**Calculated mean nearest-neighbour distances of crystals that contain germanium**

The mean nearest-neighbour distances shown here for 16 crystals that contain germanium come from PBEsol calculations run in VASP. The mean atomic mass is taken from the formula rather than from the calculations.

```
crystal         structure  mean atomic mass (u)  mean nearest-neighbour distance (Å)
Zr2NiPtGe2          P-4m2                  96.9                               2.5581
GePb3C2             I-4m2                 119.7                               2.3953
ZrSi3Ge2C2           P3m1                  43.1                               2.1276
Ge3SnO8              C222                  38.7                               1.9107
Si3GeAs4SeO            P1                  55.2                               2.1429
Ge2SnPbBi4Te10         P1                 143.5                               2.9514
Ir7Si2Ge2            P3m1                 140.6                               2.4442
PdWGe               P-62m                 121.0                               2.4726
Ge6O                P-31m                  64.5                               2.3045
Zn2Cu4SiGeSe8        Amm2                  69.8                               2.3653
Cd3Ge               Fm-3m                 102.5                               3.0102
Si7Ge2SnC2             Cm                  40.4                               2.1140
Hf3Si5Ge4C4            Pm                  63.4                               2.1084
Cu4GeTe5             R-3m                  96.5                               2.7149
Ge5C                 P3m1                  62.5                               2.2223
Sc5Ge3           P6_3/mcm                  55.3                               2.7407
```

- In most cases, the crystals with a larger mean nearest-neighbour distance also show a higher mean atomic mass.
- Sc5Ge3 and GePb3C2 go against the trend. With 2.7407 Å against 2.3953 Å, Sc5Ge3 has the larger mean nearest-neighbour distance, yet its mean atomic mass of 55.3 u is lower than the 119.7 u of GePb3C2.
- At 3.0102 Å, the mean nearest-neighbour distance of Cd3Ge is the largest mean nearest-neighbour distance here. The smallest mean nearest-neighbour distance is that of Ge3SnO8, at 1.9107 Å.
- GePb3C2 and Zn2Cu4SiGeSe8 have nearly the same mean nearest-neighbour distance (2.3953 Å and 2.3653 Å), but clearly different values of mean atomic mass: 119.7 u and 69.8 u.

Whether every one of these crystals can be made is not something these calculations show. A few exist only on paper.